Here are 11 crystals of space group P3m1 with their maximum zone-centre phonon frequency without LO shift and minimum optical phonon frequency. These values come from LDA calculations run in CP2K. Unlike the other columns, the mean atomic mass is simply worked out from the formula.

```
crystal    mean atomic mass (u)  max. phonon at Γ, no LO shift (cm⁻¹)  min. optical phonon at Γ (cm⁻¹)
Al4Te2SeS                 59.27                                 454.1                             21.6
InBSb2                    92.29                                 521.2                             33.6
Ga4SbAs2P                 72.68                                 355.1                             42.3
Al4SbAs3                  56.81                                 382.0                             47.7
Al2SbAs                   62.66                                 361.6                             56.9
Al2SbP                    51.67                                 417.4                             69.0
Si2Ge2SnC                 55.36                                 738.1                             70.1
YAl2N3                    30.82                                 788.5                             80.1
B3SbAsP                   43.35                                 771.7                            108.6
ScGaN2                    35.67                                 631.9                            147.1
SiC                       20.05                                 945.3                            169.6
```

There is a general tendency for the minimum optical phonon frequency to be lower when the mean atomic mass is higher, but it is a tendency, not a strict rule. For Ga4SbAs2P and Al4Te2SeS, the mean atomic mass is 72.68 u and 59.27 u, and the minimum optical phonon frequency is 42.3 cm⁻¹ and 21.6 cm⁻¹. Here the crystal with the higher mean atomic mass has the higher minimum optical phonon frequency, against the tendency. If you sort by minimum optical phonon frequency, SiC comes out on top with 169.6 cm⁻¹ and Al4Te2SeS at the bottom with 21.6 cm⁻¹. Whether every one of these crystals can be made is a separate question that these calculations do not answer. Some exist only on paper.